### Calculated density, volume per atom and band gap of crystals of space group Cm that contain sulfur

The following 9 crystals of space group Cm that contain sulfur were calculated with PBE, using VASP. For each crystal the table shows the density, volume per atom and band gap. Band gaps calculated with PBE are usually smaller than measured ones.

| crystal | density (g/cm³) | volume per atom (Å³) | band gap (eV) |
|---|---|---|---|
| Zr2S3 | 4.7 | 19.7 | 0.00 |
| Be4S | 2.0 | 11.2 | 0.00 |
| CsLiCr2Te2S3 | 3.7 | 29.6 | 0.00 |
| Sn2PbS3 | 5.7 | 26.2 | 0.05 |
| Sn4SeS3 | 5.1 | 26.5 | 0.62 |
| PbS | 7.3 | 27.3 | 0.64 |
| Sn3PbS4 | 5.5 | 26.1 | 0.64 |
| ZnBe2SO3 | 2.8 | 14.0 | 2.53 |
| Zn9BeCd2S12 | 4.1 | 20.6 | 3.00 |

We see no clear trend connecting the band gap to the density here.